For 11 crystals that contain tin, the volume per atom and density given below were obtained from PBEsol+D3(BJ) calculations carried out in the unnamed code. The mean atomic mass is included for reference. It is derived from the formula rather than from the calculations.

<table>
<tr><th>crystal</th><th>structure</th><th>volume per atom (Å³)</th><th>density (g/cm³)</th><th>mean atomic mass (u)</th></tr>
<tr><td>SnSb</td><td>rock salt</td><td>27.1</td><td>7.38</td><td>120.2</td></tr>
<tr><td>SnAs</td><td>rock salt</td><td>22.5</td><td>7.16</td><td>96.8</td></tr>
<tr><td>SnO2</td><td>rutile</td><td>12.0</td><td>6.94</td><td>50.2</td></tr>
<tr><td>SnTe</td><td>rock salt</td><td>29.7</td><td>6.88</td><td>123.2</td></tr>
<tr><td>SnO2</td><td>R-3m</td><td>12.3</td><td>6.80</td><td>50.2</td></tr>
<tr><td>SnO</td><td>Pmn2_1</td><td>16.8</td><td>6.67</td><td>67.4</td></tr>
<tr><td>SnSe</td><td>rock salt</td><td>25.3</td><td>6.49</td><td>98.8</td></tr>
<tr><td>SnSe2</td><td>CdI2 type</td><td>23.9</td><td>6.40</td><td>92.2</td></tr>
<tr><td>SnO</td><td>P4/nmm</td><td>17.5</td><td>6.40</td><td>67.4</td></tr>
<tr><td>SnO2</td><td>I4_1/amd</td><td>13.6</td><td>6.15</td><td>50.2</td></tr>
<tr><td>SnTe</td><td>zinc blende</td><td>42.4</td><td>4.82</td><td>123.2</td></tr>
</table>

A higher mean atomic mass is, for most entries, accompanied by a larger volume per atom. This does not apply to every pair. SnAs has a higher mean atomic mass than SnSe2 (96.8 u and 92.2 u) and nevertheless a smaller volume per atom (22.5 Å³ and 23.9 Å³). The largest volume per atom in the table belongs to SnTe (zinc blende) (42.4 Å³), the smallest volume per atom to SnO2 (rutile) (12.0 Å³). Among the entries, 5 crystals contain oxygen. Their mean volume per atom is 14.4 Å³, against 28.5 Å³ for the rest of the table.